**Crystals of space group Cm that contain nitrogen: formation energy and mean nearest-neighbour distance**

Listed below are 21 crystals of space group Cm that contain nitrogen together with their formation energy and mean nearest-neighbour distance. These values were obtained from calculations with PBEsol performed in VASP.

```
crystal      formation energy (eV/atom)  mean nearest-neighbour distance (Å)
Zr3Hf3SN6O2                     −2.0565                                 2.15
Zr3Hf5N8                        −1.9816                                 2.24
Y2Sc3AlN6                       −1.7732                                 2.18
Ti2TaN3                         −1.5241                                 2.14
TaNb3VN5                        −1.3512                                 2.15
TiTa2Nb3N6                      −1.3291                                 2.14
Zr2HfMoN4                       −1.3195                                 2.23
Sc5GaIn2N8                      −1.2446                                 2.21
Sc3GaInN5                       −1.2125                                 2.19
Y3Al2InN6                       −1.2033                                 2.06
TaNbCN                          −0.9549                                 2.19
YScC3N6                         −0.8051                                 1.41
Al2GaPN2                        −0.7867                                 1.98
TaNbAsN                         −0.7659                                 2.34
B8P3N5                          −0.5425                                 1.66
Al3AsPN                         −0.5355                                 2.11
AlB4As2N3                       −0.3685                                 1.71
AlGa2InP3N                      −0.3125                                 2.16
AlIn2AsN2                       −0.1953                                 2.10
AlIn4As4N                       −0.1469                                 2.40
In3SbAsN                         0.0940                                 2.39
```

Ordering the crystals by mean nearest-neighbour distance did not bring their formation energy into any evident pattern.